## Electron affinity and minimum direct gap for a set of films that contain arsenic

The values in the table come from PBEsol+D3(BJ) calculations in GPAW and give the electron affinity and minimum direct gap of 12 films that contain arsenic. We use crystal structures that were relaxed beforehand with PBE.

| crystal | crystal structure | film | electron affinity (eV) | minimum direct gap (eV) |
|---|---|---|---|---|
| LiCdAs(110) | half-Heusler | 4.5 Å | 3.37 | 0.984 |
| Al2SbAs(11-20) | R3m | 4.2 Å | 3.76 | 1.780 |
| AlIn2As2P(010) | Cm | 8.4 Å | 3.85 | 1.303 |
| AlGa2As3(100) | Imm2 | 8.1 Å | 3.95 | 1.305 |
| Ga3BiAs2(100) | I-4m2 | 8.5 Å | 3.95 | 0.284 |
| Ga2InSb2As(11-20) | P3m1 | 8.8 Å | 4.02 | 0.740 |
| GaInSbAs(11-20) | R3m | 8.8 Å | 4.04 | 0.763 |
| Ga3As2N(100) | Imm2 | 7.6 Å | 4.08 | 1.170 |
| HgGeAsN(11-20) | P3m1 | 7.7 Å | 4.27 | 1.070 |
| AlBAs2(11-20) | R3m | 16.7 Å | 4.31 | 0.709 |
| Al2InAs3(010) | Imm2 | 18.7 Å | 4.35 | 1.063 |
| BAs(110) | zinc blende | 20.4 Å | 4.85 | 1.439 |

Across the table, the minimum direct gap gives no clear indication of the electron affinity. The electron affinity is largest for BAs(110), at 4.85 eV, and smallest for LiCdAs(110), at 3.37 eV.